## Status of the band gaps calculations for crystals that contain oxygen

The table below lists the band gaps I have calculated so far for 13 crystals that contain oxygen, using LDA in Elk 10.4.9. I did not relax the structures in this step. They come from an earlier relaxation with PBEsol. The mean atomic mass column is taken from the formulas and not from any of the runs.

<table>
<tr><th>crystal</th><th>structure</th><th>band gap (eV)</th><th>mean atomic mass (u)</th></tr>
<tr><td>YAgO2</td><td>P6_3/mmc</td><td>2.609</td><td>57.2</td></tr>
<tr><td>PbZrO3</td><td>cubic perovskite</td><td>2.307</td><td>69.3</td></tr>
<tr><td>HfTiO4</td><td>P-42_1m</td><td>2.302</td><td>48.4</td></tr>
<tr><td>BaZrTiSnO6</td><td>F-43m</td><td>2.193</td><td>49.1</td></tr>
<tr><td>ScInO3</td><td>P3m1</td><td>2.133</td><td>41.6</td></tr>
<tr><td>RbNbO3</td><td>Amm2</td><td>2.121</td><td>45.3</td></tr>
<tr><td>RbNaO</td><td>P4/nmm</td><td>0.791</td><td>41.5</td></tr>
<tr><td>Sb2O3</td><td>P-3m1</td><td>0.380</td><td>58.3</td></tr>
<tr><td>BiO2</td><td>fluorite</td><td>0.000</td><td>80.3</td></tr>
<tr><td>TiNbO4</td><td>I-4m2</td><td>0.000</td><td>34.1</td></tr>
<tr><td>CaTaO3</td><td>cubic perovskite</td><td>0.000</td><td>53.8</td></tr>
<tr><td>Y2Sc2O</td><td>P4/mmm</td><td>0.000</td><td>56.7</td></tr>
<tr><td>SrTaO3</td><td>cubic perovskite</td><td>0.000</td><td>63.3</td></tr>
</table>

I looked for a trend between mean atomic mass and band gap but found none that is clear in these data. Although YAgO2 (57.2 u) and Y2Sc2O (56.7 u) are nearly equal in mean atomic mass, they differ clearly in band gap, with 2.609 eV and 0.000 eV respectively.